Computed maximum atomic spin moment, defect formation energy and maximum shift of a host atom of point defects in crystals that contain silicon

Collected below are the maximum atomic spin moment, defect formation energy and maximum shift of a host atom of 6 point defects in crystals that contain silicon, obtained from PBEsol calculations carried out with the unnamed code.

| crystal | crystal structure | defect | max. spin moment of an atom (μB) | defect formation energy (eV) | max. shift of a host atom (Å) |
|---|---|---|---|---|---|
| SiC | wurtzite | C vacancy, cell of 47 atoms | 0.1 | 4.350 | 0.06 |
| Co3RuSi4 | R3 | Co-on-Ru antisite, cell of 32 atoms | 0.3 | -0.209 | 0.08 |
| CoPtSi2 | Pmn2_1 | Co-on-Si antisite (site 1 of 2), cell of 32 atoms | 1.8 | 2.774 | 0.15 |
| ZrHf2Si3N8 | P1 | N vacancy (site 8 of 8), cell of 27 atoms | 0.1 | 3.230 | 0.16 |
| Zn4SiSnO8 | I-4 | Zn vacancy, cell of 27 atoms | 0.3 | 6.237 | 0.22 |
| SiGe4SnN8 | I-4 | Ge vacancy, cell of 27 atoms | 0.6 | 8.028 | 0.30 |

The maximum shift of a host atom ranges from 0.06 Å for the C vacancy in SiC to 0.30 Å for the Ge vacancy in SiGe4SnN8. A higher defect formation energy generally goes along with a larger maximum shift of a host atom in this table. A comparison of the C vacancy in SiC with the Co-on-Si antisite in CoPtSi2 runs the other way. With 4.350 eV against 2.774 eV, the defect formation energy of the C vacancy in SiC is higher, while its maximum shift of a host atom, 0.06 Å against 0.15 Å, is smaller.

Here the defects carry no charge, and the energies assume that atoms are exchanged with the pure elements.